Calculations with PBE+D3(BJ) in VASP provided the density and effective electron mass of 19 crystals that contain antimony, which are listed in the table below.

| crystal | structure | density (g/cm³) | electron mass (mₑ) |
|---|---|---|---|
| TaSbCl8 | P2 | 3.37 | 2.256 |
| SbI3Cl5F3 | P1 | 3.40 | 1.713 |
| Sb2I3Cl3 | P31m | 4.31 | 0.467 |
| BSbN2 | R3 | 4.33 | 1.241 |
| Al4Ga2Sb3As3 | Pm | 4.48 | 0.065 |
| Sb7AsS12 | Pm | 4.70 | 0.438 |
| Sb2S3 | C2/m | 4.73 | 0.233 |
| Sb8Se5S7 | Pm | 5.36 | 0.350 |
| Sc4SbAs3Te4Se8 | R3m | 5.64 | 0.633 |
| Sb2IBrO2 | P4mm | 6.26 | 0.363 |
| Bi2Sb2Se3S3 | Cm | 6.38 | 0.212 |
| BiSbTeS2 | P2/m | 6.39 | 0.210 |
| BiSbSe2I2 | P2_1/m | 6.54 | 0.277 |
| AuSbAsBr | R3m | 6.72 | 0.393 |
| BiSbTeSeS | R3m | 6.76 | 0.160 |
| Bi4Sb4Te6SeS5 | Pm | 6.79 | 0.234 |
| Bi2Sb2Te2Se3S | Cm | 6.85 | 0.137 |
| Bi5Sb3Se12 | Pm | 7.24 | 0.220 |
| Bi3SbTe3Se3 | Pm | 7.48 | 0.114 |

The density and the effective electron mass tend to move in opposite directions: where the density is higher, the effective electron mass is mostly smaller. AuSbAsBr and Al4Ga2Sb3As3 run against this tendency. AuSbAsBr has the higher density of the two (6.72 g/cm³ and 4.48 g/cm³), while its effective electron mass is larger (0.393 mₑ and 0.065 mₑ). The mean density is 3.69 g/cm³ among the 3 crystals that contain chlorine and 6.04 g/cm³ among the others. Among these crystals, Bi3SbTe3Se3 has the highest density, at 7.48 g/cm³, and TaSbCl8 the lowest, at 3.37 g/cm³.